Minimum direct gaps for a set of crystals of space group I-42m that contain phosphorus

This file holds minimum direct gaps for 7 crystals of space group I-42m that contain phosphorus. The values come from HSE06@PBE calculations run in GPAW 26.7.0. The structures used here come from an earlier relaxation with PBE. Note on mean atomic mass: it is derived from the formula alone. Not all of these crystals may be possible to make. Calculations of this kind do not show this. Some exist only on paper.

| crystal | mean atomic mass (u) | minimum direct gap (eV) |
|---|---|---|
| KLi2PS4 | 27 | 3.6 |
| Li3PS4 | 23 | 3.9 |
| Ga4As3P | 67 | 1.2 |
| Al4As3P | 45 | 2.1 |
| KAg2PS4 | 52 | 3.2 |
| Li3PTe4 | 70 | 1.8 |
| KNa2PS4 | 31 | 3.8 |

Sorting by mean atomic mass roughly reverses the order by minimum direct gap. Crystals with a higher mean atomic mass mostly have a smaller minimum direct gap. The trend does not hold for KAg2PS4 and Al4As3P. Mean atomic mass: 52 u for KAg2PS4, 45 u for Al4As3P. Minimum direct gap: 3.2 eV for KAg2PS4, 2.1 eV for Al4As3P. So KAg2PS4 has the higher mean atomic mass, but its minimum direct gap is larger. For the 4 crystals that contain sulfur, the minimum direct gap averages 3.6 eV. For the remaining crystals it averages 1.7 eV. The largest minimum direct gap belongs to Li3PS4 (3.9 eV). The smallest minimum direct gap belongs to Ga4As3P (1.2 eV).